# The surface energy and mean nearest-neighbour distance of films that contain antimony

What follows is a table of surface energy and mean nearest-neighbour distance for 9 films that contain antimony, all of it calculated with PET-OMat-S in UPET.

| crystal | crystal structure | film | surface energy (J/m²) | mean nearest-neighbour distance (Å) |
|---|---|---|---|---|
| InAlSb2(010) | Cm | 5.7 Å | 0.134 | 2.910 |
| In2SbP(11-20) | R3m | 8.9 Å | 0.349 | 2.641 |
| GaIn3Sb4(010) | Cm | 11.6 Å | 0.356 | 2.779 |
| In3Sb2As(100) | I-4m2 | 6.8 Å | 0.389 | 2.779 |
| In4SbAsP2(010) | Cm | 6.4 Å | 0.458 | 2.619 |
| Al3Ga2Sb5(100) | Imm2 | 6.5 Å | 0.518 | 2.687 |
| AlSb(110) | zinc blende | 8.8 Å | 0.544 | 2.684 |
| In3SbP2(010) | Imm2 | 13.1 Å | 0.564 | 2.620 |
| GaNi2Sb(100) | Pmn2_1 | 5.5 Å | 1.111 | 2.428 |

The largest mean nearest-neighbour distance in the table belongs to InAlSb2(010), at 2.910 Å, and the smallest to GaNi2Sb(100), at 2.428 Å. I see a general tendency for the surface energy to be lower when the mean nearest-neighbour distance is larger. It is a tendency, not a law. The rule does not hold for In3Sb2As(100) compared with In2SbP(11-20). Its mean nearest-neighbour distance is larger (2.779 Å versus 2.641 Å), but its surface energy is higher (0.389 J/m² versus 0.349 J/m²).